Set: 11 crystals that contain antimony. Quantities: transverse speed of sound, minimum optical phonon frequency and elastic constant C11. Source: PBEsol calculations in the unnamed plane-wave code.

| crystal | structure | transverse speed of sound (km/s) | min. optical phonon at Γ (cm⁻¹) | C11 (GPa) |
|---|---|---|---|---|
| BaSrSbCl | P4/mmm | 1.983 | 18 | 53 |
| In5Sb3P2 | R3m | 2.038 | 26 | 82 |
| AlIn5Sb3As3 | P3m1 | 2.072 | 24 | 84 |
| Ga3In2Sb5 | I-4m2 | 2.117 | 35 | 84 |
| In2SbP | P3m1 | 2.100 | 24 | 86 |
| Al4GaSb5 | I-4 | 2.558 | 72 | 87 |
| GaCdSbSe | R3m | 2.044 | 38 | 87 |
| InSbAsN | P3m1 | 1.835 | 68 | 100 |
| GeSb2O6 | R3 | 2.452 | 98 | 108 |
| Sr2NiCuSb2 | P-6m2 | 2.318 | 63 | 124 |
| IrSb3 | Im-3 | 2.630 | 80 | 215 |

Top of the range in minimum optical phonon frequency: GeSb2O6, 98 cm⁻¹. Bottom: BaSrSbCl, 18 cm⁻¹. A higher minimum optical phonon frequency usually goes with a higher elastic constant C11 in this table. Not all pairs follow the trend. Al4GaSb5 has a higher minimum optical phonon frequency than Sr2NiCuSb2 (72 cm⁻¹ vs. 63 cm⁻¹). Its elastic constant C11 is lower, though: 87 GPa vs. 124 GPa.